# Calculated mean nearest-neighbour distance and surface energy of films that contain gallium

Each of the 11 films that contain gallium in this table comes with its mean nearest-neighbour distance and surface energy, as calculated with SevenNet-0+D3(BJ) in SevenNet.

| crystal | crystal structure | film | mean nearest-neighbour distance (Å) | surface energy (J/m²) |
|---|---|---|---|---|
| GaCuSe2(110) | I-42d | 5.9 Å | 2.375 | 0.56 |
| Sc2GaN3(010) | Immm | 6.7 Å | 2.170 | 1.53 |
| AlGa3Sb2As2(11-20) | P3m1 | 8.4 Å | 2.502 | 0.60 |
| GaInO3(0001) | R-3 | 4.7 Å | 2.011 | 1.41 |
| Ga2InAs3(010) | Imm2 | 18.3 Å | 2.481 | 0.72 |
| GaInAsP(11-20) | P3m1 | 4.1 Å | 2.416 | 0.61 |
| GaAlP2(11-20) | P3m1 | 9.6 Å | 2.340 | 1.00 |
| GaIn4P5(11-20) | R3m | 4.2 Å | 2.466 | 0.69 |
| GaAlSb2(11-20) | P3m1 | 4.3 Å | 2.639 | 0.52 |
| Al2GaSb3(010) | Imm2 | 6.5 Å | 2.639 | 0.66 |
| TaGaO4(010) | P2/c | 11.2 Å | 1.915 | 1.51 |

Of all the crystals here, Sc2GaN3(010) has the highest surface energy (1.53 J/m²) and GaAlSb2(11-20) the lowest (0.52 J/m²). Here mean nearest-neighbour distance and surface energy pull in opposite directions. Where the mean nearest-neighbour distance is larger, the surface energy is usually lower.

Compare Ga2InAs3(010) with GaCuSe2(110). Ga2InAs3(010) has a larger mean nearest-neighbour distance, 2.481 Å against 2.375 Å, and still its surface energy, at 0.72 J/m², is higher than that of GaCuSe2(110), at 0.56 J/m². Averaged over the 3 crystals that contain antimony, the surface energy is 0.59 J/m². Averaged over all the others, it is 1.00 J/m².